# Films that contain sulfur: calculated mean nearest-neighbour distance, band gap, surface energy and ionisation energy

The table lists the mean nearest-neighbour distance, band gap, surface energy and ionisation energy of 10 films that contain sulfur, as calculated at the r2SCAN level with VASP.

<table>
<tr><th>crystal</th><th>crystal structure</th><th>film</th><th>mean nearest-neighbour distance (Å)</th><th>band gap (eV)</th><th>surface energy (J/m²)</th><th>ionisation energy (eV)</th></tr>
<tr><td>Li2S(110)</td><td>antifluorite</td><td>10.1 Å</td><td>2.4109</td><td>3.994</td><td>0.603</td><td>5.67</td></tr>
<tr><td>KYS2(11-20)</td><td>R-3m</td><td>4.1 Å</td><td>2.7356</td><td>3.555</td><td>0.592</td><td>5.56</td></tr>
<tr><td>KLuS2(11-20)</td><td>R-3m</td><td>4.0 Å</td><td>2.7074</td><td>3.458</td><td>0.561</td><td>5.59</td></tr>
<tr><td>CsLuS2(11-20)</td><td>R-3m</td><td>7.9 Å</td><td>2.8114</td><td>2.880</td><td>0.534</td><td>4.41</td></tr>
<tr><td>LaSO(110)</td><td>Cmce</td><td>8.0 Å</td><td>2.1967</td><td>2.310</td><td>0.977</td><td>3.94</td></tr>
<tr><td>KSbS2(001)</td><td>C2/c</td><td>8.8 Å</td><td>2.6114</td><td>1.613</td><td>0.170</td><td>4.77</td></tr>
<tr><td>CuAsS(010)</td><td>Pnma</td><td>5.6 Å</td><td>2.1928</td><td>1.120</td><td>0.497</td><td>5.01</td></tr>
<tr><td>CuInS2(110)</td><td>I-42d</td><td>7.8 Å</td><td>2.2974</td><td>0.973</td><td>0.519</td><td>5.20</td></tr>
<tr><td>OsS2(001)</td><td>Pa-3</td><td>8.4 Å</td><td>2.2396</td><td>0.815</td><td>1.494</td><td>4.98</td></tr>
<tr><td>Cu2SiSeS2(010)</td><td>Imm2</td><td>16.5 Å</td><td>2.1880</td><td>0.579</td><td>0.372</td><td>4.65</td></tr>
</table>

The band gap ranges from 0.579 eV for Cu2SiSeS2(010) to 3.994 eV for Li2S(110). A larger band gap is, in most cases, accompanied by a larger mean nearest-neighbour distance. Li2S(110) goes against this: its band gap is larger than that of CsLuS2(11-20) (3.994 eV against 2.880 eV), yet its mean nearest-neighbour distance is smaller (2.4109 Å against 2.8114 Å). The 3 crystals that contain copper have a mean band gap of 0.891 eV, while the mean for the others is 2.661 eV.